Band gap, density and mean nearest-neighbour distance across a set of crystals that contain arsenic

In the unnamed code, with r2SCAN, the band gap, density and mean nearest-neighbour distance were calculated for 14 crystals that contain arsenic, and the table reports the results. The mean atomic mass is not a calculated result but follows from the formula.

```
crystal,structure,band gap (eV),density (g/cm³),mean atomic mass (u),mean nearest-neighbour distance (Å)
Al2GaInBAs5,R3m,0.000,4.7,62,2.37
Ta2AsP,Imm2,0.000,11.7,117,2.55
GaBSbAs,P3m1,0.000,5.6,69,2.32
Sr2CaMgCu4As4,C2/m,0.000,5.4,66,2.63
InAs,rock salt,0.000,6.9,95,2.84
In3AsP2,P4mm,0.000,6.0,80,2.60
GaInAs2,P3m1,0.174,5.4,84,2.51
Al2InSb2As,P3m1,0.209,4.7,81,2.60
Ga3SbAs2,Imm2,0.505,5.4,80,2.48
OsAs2,Pnnm,0.811,11.0,113,2.46
Cu3As,ReO3 type,0.889,4.7,66,2.26
AlGa2As3,P3m1,1.249,4.7,65,2.45
CaAl4As4Se,R3m,1.609,3.5,53,2.49
AsNO,I2_12_12_1,2.859,3.9,35,1.74
```

Taken over the whole table, a higher density is mostly found together with a higher mean atomic mass. An exception is Al2InSb2As against Sr2CaMgCu4As4: Al2InSb2As has the higher mean atomic mass of the two (81 u against 66 u), yet its density of 4.7 g/cm³ is lower than that of Sr2CaMgCu4As4 (5.4 g/cm³).

In spite of the heavier atoms of Al2InSb2As, each one takes up 28.98 Å³ against 20.21 Å³ in Sr2CaMgCu4As4, and this makes Al2InSb2As the less dense crystal. At 11.7 g/cm³, the density of Ta2AsP is the highest in the set. That of CaAl4As4Se, 3.5 g/cm³, is the lowest.